For 9 crystals that contain germanium, the density of states near the Fermi level and volume per atom were calculated with Quantum ESPRESSO at the PBE level. The results are given in the table.

```
crystal             DOS within 0.2 eV of the Fermi level (states/eV per atom)  volume per atom (Å³)
Mo3Si5Ge (Cm)                                                             0.1                13.848
NiPd2PtGe2 (P-4m2)                                                        0.2                15.035
Si2GeC (Pmn2_1)                                                           0.1                15.105
Pt2Ir2Si3Ge (Pm)                                                          0.2                15.267
PdMoGe (P4/nmm)                                                           0.7                16.124
TiGe2 (Cmcm)                                                              0.3                16.381
TiGe2 (I4/mmm)                                                            0.9                16.426
PdPtGe2 (Pmn2_1)                                                          0.3                16.694
HfTiGe2 (Cmmm)                                                            0.5                17.648
```

- Of all entries, HfTiGe2 has the largest volume per atom and Mo3Si5Ge the smallest, with 17.648 Å³ and 13.848 Å³ respectively.
- A larger volume per atom is, in most cases, accompanied by a higher density of states near the Fermi level.
- A departure from this tendency is seen for PdPtGe2 and PdMoGe. Although the volume per atom of PdPtGe2 (16.694 Å³) is larger than that of PdMoGe (16.124 Å³), its density of states near the Fermi level is lower, at 0.3 states/eV per atom against 0.7 states/eV per atom.